We tabulate the formation energy and lattice parameter a for 11 crystals of space group P3m1 that contain sulfur. Every entry was calculated. The method is PBE+D3(BJ), and the program is VASP.

| crystal | formation energy (eV/atom) | a (Å) |
|---|---|---|
| TaW2MoS8 | −1.01 | 3.1899 |
| TiMoSe2S2 | −0.96 | 3.2853 |
| Nb4TeSeS6 | −1.02 | 3.3530 |
| NbInSe2S2 | −0.53 | 3.4849 |
| HfNbSnS6 | −1.08 | 3.5340 |
| Zr4Hf3TaS16 | −1.59 | 3.5814 |
| TiSn2SeS5 | −0.75 | 3.6000 |
| ZrPt3Se2S6 | −0.73 | 3.6304 |
| As8Se3S | −0.04 | 3.6932 |
| Pt4Te4Se3S | −0.38 | 3.8981 |
| YAuS2 | −1.13 | 4.3954 |

Of all crystals here, YAuS2 has the largest lattice parameter a. Its value is 4.3954 Å. The smallest lattice parameter a is that of TaW2MoS8, at 3.1899 Å. There is no clear trend of the lattice parameter a with the formation energy in this table.

Calculations of this kind do not show whether all of these crystals can be made. Some exist only on paper.